**Table of Young's modulus, elastic constant C13 and formation energy for crystals of space group R-3m**

I calculated the Young's modulus, elastic constant C13 and formation energy for 7 crystals of space group R-3m with SevenNet-0, using SevenNet 0.13.0, and list the results below.

```json
[
  {"crystal": "Au2ClO3", "Young's modulus (GPa)": 28.5, "C13 (GPa)": 66.1, "formation energy (eV/atom)": 0.02},
  {"crystal": "Al2Co5", "Young's modulus (GPa)": 151.0, "C13 (GPa)": 117.1, "formation energy (eV/atom)": -0.27},
  {"crystal": "LiBiTe2", "Young's modulus (GPa)": 41.3, "C13 (GPa)": 22.4, "formation energy (eV/atom)": -0.56},
  {"crystal": "Zr3Sn3N8", "Young's modulus (GPa)": 179.3, "C13 (GPa)": 141.0, "formation energy (eV/atom)": -0.60},
  {"crystal": "Zr3Ge3N8", "Young's modulus (GPa)": 205.3, "C13 (GPa)": 159.7, "formation energy (eV/atom)": -0.64},
  {"crystal": "Zr3Si3N8", "Young's modulus (GPa)": 197.5, "C13 (GPa)": 181.9, "formation energy (eV/atom)": -1.02},
  {"crystal": "Zr2SeN", "Young's modulus (GPa)": 163.9, "C13 (GPa)": 126.7, "formation energy (eV/atom)": -1.46}
]
```

On the whole, the Young's modulus rises with the elastic constant C13, though not for every pair. Au2ClO3 and LiBiTe2 go against this: Au2ClO3 has the higher elastic constant C13 of the two (66.1 GPa against 22.4 GPa), yet its Young's modulus is lower (28.5 GPa against 41.3 GPa).

Taking only the 4 crystals that contain zirconium, the mean elastic constant C13 is 152.3 GPa, compared with 68.5 GPa for all other entries. I find a steady decrease in elastic constant C13 as one element moves down its group: Zr3Si3N8 181.9 GPa, Zr3Ge3N8 159.7 GPa, Zr3Sn3N8 141.0 GPa.